The Poisson's ratio, mean nearest-neighbour distance and bulk modulus reported here for 9 crystals of space group Immm are calculated values. I obtained them with PET-OMat-S, as implemented in UPET 0.3.1, and list them in the table.

```
crystal      Poisson's ratio  mean nearest-neighbour distance (Å)  bulk modulus (GPa)
V3CN2                   0.29                                2.032                 294
Mg2VO3                  0.21                                2.133                 152
TaW3Si8                 0.20                                2.638                 205
Hf3VO8                  0.30                                2.024                 207
NbW3Si8                 0.20                                2.637                 204
Mn3Fe6Si2Ge             0.30                                2.409                 260
ScMn2S3                 0.27                                2.577                  82
Mg6SiGe2                0.21                                2.761                  57
Li4AgCl5                0.29                                2.561                  33
```

The mean nearest-neighbour distance and the Poisson's ratio broadly run against each other in this table. A larger mean nearest-neighbour distance usually comes with a lower Poisson's ratio. The trend breaks down for Mn3Fe6Si2Ge relative to V3CN2. Its mean nearest-neighbour distance is larger, at 2.409 Å against 2.032 Å, but its Poisson's ratio is higher, at 0.30 against 0.29.

The comparison of Mg6SiGe2 with NbW3Si8 runs against the tendency too: the mean nearest-neighbour distance is larger for Mg6SiGe2 (2.761 Å) than for NbW3Si8 (2.637 Å), but the Poisson's ratio of Mg6SiGe2 (0.21) is higher than the 0.20 I calculate for NbW3Si8. The calculated mean nearest-neighbour distance is smallest for Hf3VO8, with 2.024 Å, and largest for Mg6SiGe2, with 2.761 Å.